This page collects 11 sheets that contain sulfur together with their mean nearest-neighbour distance and layer spacing, which we calculated with PBE+D3(BJ) using GPAW 26.7.0.

| crystal | form | mean nearest-neighbour distance (Å) | layer spacing (Å) |
|---|---|---|---|
| ZrTaS4 | 2 layers | 2.486 | 5.763 |
| HfSn2S6 | 2 layers | 2.561 | 5.849 |
| WS2 | turned 180°, S over W | 2.409 | 6.089 |
| ReMo2SeS5 | 2 layers | 2.408 | 6.102 |
| Mo2TeSeS2 | 2 layers | 2.477 | 6.309 |
| TiSeS | parallel, Se over S | 2.453 | 6.346 |
| MoTeS | turned 180°, S over Mo | 2.516 | 6.434 |
| SiSeS | parallel, Se over S | 2.374 | 6.502 |
| ZrPbS2F2 | 2 layers | 2.427 | 7.849 |
| Al2SeS | parallel, Se over S | 2.385 | 8.561 |
| Sb2S3 | 3 layers | 2.703 | 9.084 |

Looking at the mean nearest-neighbour distance, the values span from 2.374 Å for SiSeS to 2.703 Å for Sb2S3. In this table the mean nearest-neighbour distance and the layer spacing show no clear relation to each other.